Crystals of space group P4/mmm that contain rhodium and their net spin moment per atom and volume per atom

PBE calculations performed in Quantum ESPRESSO provide the net spin moment per atom and volume per atom of the 6 crystals of space group P4/mmm that contain rhodium collected here. Unlike the other columns, the mean atomic mass is determined by the formula alone and was not calculated.

| crystal | net moment per atom (μB) | volume per atom (Å³) | mean atomic mass (u) |
|---|---|---|---|
| Al4CoRhIr2 | 0.06 | 13.216 | 82 |
| Al2CoRh | 0.06 | 12.594 | 54 |
| Al4CoCu2Rh | 0.07 | 12.924 | 50 |
| Al4Co2NiRh | 0.11 | 12.255 | 48 |
| Al4Fe2CoRh | 0.14 | 12.223 | 48 |
| CoRh | 0.95 | 12.626 | 81 |

A higher mean atomic mass is, for most entries, accompanied by a larger volume per atom. Compared with Al4CoCu2Rh, Al2CoRh combines a higher mean atomic mass (54 u versus 50 u) with a smaller volume per atom (12.594 Å³ versus 12.924 Å³), contrary to the tendency stated above. Al4CoRhIr2 and Al4Fe2CoRh mark the two ends of the volume per atom range, at 13.216 Å³ and 12.223 Å³ respectively.